# Mean nearest-neighbour distance and lattice thermal conductivity at 300 K across crystals of space group R-3m

Below are the mean nearest-neighbour distance and lattice thermal conductivity at 300 K of 15 crystals of space group R-3m. None of these numbers are measured. They come from PET-OMAD-S calculations done in UPET 0.3.1.

| crystal | mean nearest-neighbour distance (Å) | lattice thermal conductivity at 300 K (W/(m K)) |
|---|---|---|
| B | 1.72 | 117.15 |
| LiCoO2 | 1.95 | 28.15 |
| Al4C3 | 1.97 | 22.03 |
| Mg3ZnO4 | 2.11 | 10.63 |
| Sc3AlN4 | 2.17 | 19.22 |
| Sc3GaN4 | 2.20 | 9.86 |
| Sc2GaIn2N5 | 2.23 | 6.20 |
| Sc3InN4 | 2.24 | 11.30 |
| ScInN2 | 2.26 | 10.85 |
| YSc2InN4 | 2.28 | 9.43 |
| InTlS2 | 2.77 | 1.32 |
| NaInSe2 | 2.82 | 1.74 |
| RbYS2 | 2.88 | 4.12 |
| RbLaSe2 | 3.13 | 1.91 |
| KBiTe2 | 3.23 | 1.38 |

At the top end of the lattice thermal conductivity at 300 K column sits B with 117.15 W/(m K). At the bottom end sits InTlS2 with 1.32 W/(m K). In most cases, a crystal whose mean nearest-neighbour distance is larger has a lattice thermal conductivity at 300 K that is lower. An example that does not fit is RbLaSe2 against InTlS2: 3.13 Å against 2.77 Å in mean nearest-neighbour distance, but 1.91 W/(m K) against 1.32 W/(m K) in lattice thermal conductivity at 300 K, so the lattice thermal conductivity at 300 K of RbLaSe2 is higher. Likewise, Sc3InN4 has a larger mean nearest-neighbour distance than Mg3ZnO4 (2.24 Å and 2.11 Å), while the lattice thermal conductivity at 300 K of Sc3InN4, 11.30 W/(m K), is higher than the 10.63 W/(m K) found for Mg3ZnO4. The series Sc3AlN4 19.22 W/(m K), Sc3GaN4 9.86 W/(m K), Sc3InN4 11.30 W/(m K) changes one element down a group, but the lattice thermal conductivity at 300 K neither rises nor falls all the way.